The maximum shift of a host atom, maximum gap near the Fermi level and defect formation energy of point defects in crystals that contain selenium

The table below lists the maximum shift of a host atom, maximum gap near the Fermi level and defect formation energy of 15 point defects in crystals that contain selenium. All values were calculated with PBEsol in VASP.

| crystal | crystal structure | defect | max. shift of a host atom (Å) | max. gap near the Fermi level (eV) | defect formation energy (eV) |
|---|---|---|---|---|---|
| Cd4TeSeS2 | Pm | Se-on-Te antisite, cell of 32 atoms | 0.1 | 0.326 | −0.54 |
| Sb4Te5Se | – | Sb-on-Te antisite (site 1 of 3), sheet, cell of 20 atoms | 0.1 | 0.524 | 0.91 |
| Pb5Te2Se3 | R-3m | Cu interstitial, cell of 31 atoms | 0.2 | 0.371 | 1.06 |
| CdHgSeS | R3m | S vacancy, −3% biaxial strain in the (0001) plane, cell of 27 atoms | 0.8 | 0.735 | 1.52 |
| BiSbTe2Se | – | Se vacancy (next to 2 Bi and 4 Sb), sheet, cell of 19 atoms | 0.2 | 0.399 | 1.93 |
| ZnHgSeS | R3m | Hg-on-S antisite, cell of 28 atoms | 1.5 | 0.341 | 2.08 |
| Pb3SeS2 | P-3m1 | Pb vacancy (next to 3 S and 3 Se), cell of 23 atoms | 0.1 | 0.234 | 2.26 |
| CsYCdSe3 | Cmcm | Se vacancy (4-fold site), cell of 35 atoms | 0.7 | 1.706 | 2.38 |
| RbMg2AsSe | I-4m2 | As vacancy, −1% biaxial strain in the (001) plane, cell of 24 atoms | 0.8 | 0.396 | 2.57 |
| BeCdSeS | Pmm2 | Cu interstitial, cell of 33 atoms | 0.5 | 1.212 | 2.65 |
| Cd3SeS2 | P3m1 | Cd-on-Se antisite, cell of 24 atoms | 0.4 | 1.260 | 3.51 |
| Zn5Se2S3 | R3m | Zn vacancy (site 4 of 5), cell of 29 atoms | 0.2 | 1.566 | 3.77 |
| ZnSe | I-4m2 | Zn interstitial, +1.2% biaxial strain in the (001) plane, cell of 33 atoms | 0.1 | 0.521 | 3.99 |
| La2SeO2 | P-3m1 | O vacancy, cell of 29 atoms | 0.1 | 1.825 | 6.36 |
| MgSe2O5 | Pbcn | Mg vacancy, cell of 31 atoms | 1.1 | 1.726 | 8.25 |

Crystals with a higher defect formation energy mostly have a larger maximum gap near the Fermi level as well. The Pb vacancy in Pb3SeS2 and the Sb-on-Te antisite in Sb4Te5Se go against this. With 2.26 eV, the Pb vacancy in Pb3SeS2 has the higher defect formation energy (for the Sb-on-Te antisite in Sb4Te5Se it is 0.91 eV), but the maximum gap near the Fermi level of the Pb vacancy in Pb3SeS2, 0.234 eV, is smaller than that of the Sb-on-Te antisite in Sb4Te5Se, 0.524 eV. Here is one more case that breaks the pattern. The defect formation energy is higher for the Zn interstitial in ZnSe (3.99 eV) than for the Se vacancy in CsYCdSe3 (2.38 eV), yet the maximum gap near the Fermi level of the Zn interstitial in ZnSe, 0.521 eV, is smaller than the 1.706 eV found for the Se vacancy in CsYCdSe3. All defects here are neutral, and their energies are for atoms exchanged with the pure elements.